### Defect formation energy, maximum shift of a host atom and outward shift of the neighbours of point defects in crystals that contain gallium

This table lists 10 point defects in crystals that contain gallium. For each one it gives the defect formation energy, maximum shift of a host atom and outward shift of the neighbours. All values were calculated with r2SCAN in VASP.

```
crystal	crystal structure	defect	defect formation energy (eV)	max. shift of a host atom (Å)	mean outward shift of neighbours (Å)
AlGa2As3	Cmc2_1	Ga-on-Al antisite, cell of 24 atoms	0.36	0.0	0.003
Ga5As3P2	Imm2	As-on-P antisite, cell of 30 atoms	0.12	0.1	0.063
Al3GaP4	Cm	Ga-on-P antisite (site 2 of 4), cell of 32 atoms	3.70	0.1	0.115
AlGaIn6N8	P3m1	N vacancy (site 3 of 4), cell of 31 atoms	2.14	0.2	-0.036
GaSb	zinc blende	Ga-on-Sb antisite, cell of 32 atoms	1.87	0.2	-0.203
Ta4GaSe8	F-43m	Ga-on-Se antisite (3-fold site), cell of 26 atoms	2.91	0.3	-0.212
Ga2SbAs	P3m1	Sb-on-Ga antisite (next to 1 As and 3 Sb), cell of 36 atoms	2.19	0.3	0.249
Ga5As3N2	Imm2	As vacancy (site 1 of 2), cell of 29 atoms	2.23	0.6	-0.326
Al3Ga2Sb5	Imm2	Sb vacancy (next to 1 Al and 3 Ga), cell of 29 atoms	3.52	0.8	-0.321
AlGaInSb3	P3m1	Al vacancy, cell of 23 atoms	2.45	2.0	-0.502
```

Now compare the outward shift of the neighbours with the maximum shift of a host atom. A larger outward shift of the neighbours mostly comes with a smaller maximum shift of a host atom. But look at the Sb-on-Ga antisite in Ga2SbAs and the Ga-on-Al antisite in AlGa2As3. The Sb-on-Ga antisite in Ga2SbAs has the larger outward shift of the neighbours, 0.249 Å against 0.003 Å. Yet its maximum shift of a host atom is larger: 0.3 Å against 0.0 Å. We treat neutral defects only. Atoms are exchanged with the pure elements when we compute the energies.